Memo on defect formation energy and gap between filled and empty levels of point defects in crystals that contain gallium

I ran PBEsol calculations in Quantum ESPRESSO for 10 point defects in crystals that contain gallium and collected their defect formation energy and gap between filled and empty levels in the table below.

\begin{tabular}{lrrrr}
\hline
crystal & crystal structure & defect & defect formation energy (eV) & gap between filled and empty levels (eV) \\
\hline
ZnGa2O4 & spinel & Ga vacancy, cell of 27 atoms & 9.152 & 0.000 \\
GaAl3N4 & Pm-3m & N-on-Al antisite, cell of 32 atoms & 8.891 & 1.131 \\
YSc4GaN6 & P2/m & N vacancy (site 4 of 4), cell of 23 atoms & 3.873 & 0.000 \\
Ga2InN3 & P3m1 & N vacancy (site 2 of 6), cell of 35 atoms & 3.456 & 0.000 \\
Na2AlGaO4 & C2/m & Ga-on-Al antisite, cell of 32 atoms & 2.817 & 3.728 \\
Al4Ga3InN8 & Pm & Ga-on-Al antisite (site 1 of 4), cell of 32 atoms & 1.721 & 2.096 \\
Ga2Cd3O6 & R3m & O vacancy (site 2 of 6), cell of 32 atoms & 1.637 & 0.546 \\
Ga3AlN4 & Pm & O interstitial, cell of 33 atoms & 1.139 & 2.390 \\
Ga5In3N8 & P3m1 & In-on-Ga antisite (site 5 of 5), cell of 48 atoms & 1.121 & 0.225 \\
AlGaIn2Sb2As2 & Pmm2 & Al-on-In antisite, cell of 32 atoms & -0.253 & 0.000 \\
\hline
\end{tabular}

Gap between filled and empty levels and defect formation energy do not appear to be related in any obvious way here. All defects here are neutral. Their energies refer to atoms exchanged with the pure elements.